## Computed defect formation energy and maximum shift of a host atom for zinc vacancies in crystals that contain sulfur

Here we collect defect formation energy and maximum shift of a host atom of 11 zinc vacancies in crystals that contain sulfur, each value calculated with PET-OMat-S+D3(BJ) using UPET.

\begin{tabular}{lrrrr}
\hline
crystal & crystal structure & defect & defect formation energy (eV) & max. shift of a host atom (Å) \\
\hline
ZnS & wurtzite & Zn vacancy, −1\% biaxial strain in the (0001) plane, cell of 35 atoms & 4.168 & 0.102 \\
Zn3Se2S & P3m1 & Zn vacancy (next to 1 S and 3 Se), cell of 23 atoms & 3.248 & 0.131 \\
Mg3ZnS4 & Pm-3m & Zn vacancy, cell of 31 atoms & 2.616 & 0.144 \\
MgZn5Se3S3 & P3m1 & Zn vacancy (site 4 of 5), cell of 35 atoms & 3.138 & 0.177 \\
MgZn2CdS4 & P3m1 & Zn vacancy (site 1 of 2), cell of 31 atoms & 4.032 & 0.213 \\
Zn5SeS4 & I-4 & Zn vacancy (next to 3 S and 1 Se), cell of 29 atoms & 3.865 & 0.218 \\
Zn3CdS4 & P3m1 & Zn vacancy (site 2 of 3), cell of 31 atoms & 3.814 & 0.229 \\
Zn6TeSeS4 & P3m1 & Zn vacancy (site 3 of 6), cell of 35 atoms & 2.725 & 0.257 \\
ZnHgS2 & Cm & Zn vacancy, +0.5\% biaxial strain in the (10-10) plane, cell of 31 atoms & 3.390 & 0.258 \\
Zn5CdS6 & P3m1 & Zn vacancy (site 2 of 5), cell of 35 atoms & 3.829 & 0.300 \\
Zn3CdHgS5 & R3m & Zn vacancy (site 1 of 3), cell of 29 atoms & 3.837 & 0.313 \\
\hline
\end{tabular}

The maximum shift of a host atom spans from 0.102 Å for the Zn vacancy in ZnS to 0.313 Å for the Zn vacancy in Zn3CdHgS5. For this set, knowing the defect formation energy tells us little about the maximum shift of a host atom. The defect formation energy hardly separates the Zn vacancy in Zn5SeS4 (3.865 eV) from the Zn vacancy in Zn3CdHgS5 (3.837 eV). The maximum shift of a host atom does, with 0.218 Å against 0.313 Å.

We treat the defects as neutral and take their energies for atoms exchanged with the pure elements.